# Computed band gaps of selected crystals of space group P-3m1 that contain oxygen

Listed here are the band gaps of 11 crystals of space group P-3m1 that contain oxygen, as obtained from PBEsol calculations run in GPAW. We took the crystal structures from an earlier relaxation with PBE. One column, the mean atomic mass, comes from the formula rather than from the calculations.

```
crystal     mean atomic mass (u)  band gap (eV)
Li2CoNiO4                  24.44          0.000
Na2CoNiO4                  28.45          0.000
K2CoNiO4                   32.48          0.000
Zr2TiO6                    36.26          1.875
MgZn5O6                    37.27          1.040
MoTe2O9                    41.26          0.000
Y2O3                       45.16          4.044
Ba2SrSn3O9                 57.49          0.482
Ba2SrHf3O9                 69.45          3.502
LaLuO3                     72.38          3.048
CsAg3O2                    81.42          1.355
```

The mean band gap is 0.000 eV for the 3 crystals that contain cobalt and 1.918 eV for all others. In most cases, the crystals with a higher mean atomic mass are also those with a larger band gap.

One exception is CsAg3O2. Its mean atomic mass is higher than that of Y2O3 (81.42 u against 45.16 u), and still its band gap, at 1.355 eV, is smaller than that of Y2O3, at 4.044 eV. Ba2SrSn3O9 and Zr2TiO6 form a further exception. Of the two, Ba2SrSn3O9 has the higher mean atomic mass, 57.49 u versus 36.26 u for Zr2TiO6. Its band gap, however, is smaller: 0.482 eV for Ba2SrSn3O9 and 1.875 eV for Zr2TiO6.